For each of 14 crystals of space group Cm, the minimum optical phonon frequency and Poisson's ratio were calculated with PET-OMAD-S using UPET 0.3.1 and are given in the table below.

| crystal | min. optical phonon at Γ (cm⁻¹) | Poisson's ratio |
|---|---|---|
| Mg6Se5S | 44.12 | 0.38 |
| Al2Ga3InP6 | 52.23 | 0.28 |
| TaSi3C4 | 148.66 | 0.27 |
| In3SbAsP | 45.48 | 0.30 |
| Si9GeC2 | 74.48 | 0.25 |
| Al5As3P2 | 78.48 | 0.28 |
| W5Mo2C7 | 95.24 | 0.22 |
| Zr3Hf5N8 | 86.95 | 0.26 |
| Si2Ge2C | 77.95 | 0.24 |
| LuScIn2N4 | 121.03 | 0.25 |
| Li2HgSnSe3S | 39.17 | 0.34 |
| CdPbSe2 | 37.97 | 0.32 |
| ScGa4InN6 | 94.96 | 0.31 |
| Zn3Cd5Te8 | 26.47 | 0.33 |

TaSi3C4 has the highest minimum optical phonon frequency in the table, 148.66 cm⁻¹, and Zn3Cd5Te8 the lowest, 26.47 cm⁻¹. As a rule, the minimum optical phonon frequency is lower for the crystals whose Poisson's ratio is higher. The tendency does not hold for TaSi3C4 and Si2Ge2C. Although TaSi3C4 has the higher Poisson's ratio, 0.27 against 0.24, its minimum optical phonon frequency of 148.66 cm⁻¹ is higher than the 77.95 cm⁻¹ of Si2Ge2C. Averaged over the 3 crystals that contain selenium, the minimum optical phonon frequency is 40.42 cm⁻¹. Over the remaining crystals it is 81.99 cm⁻¹.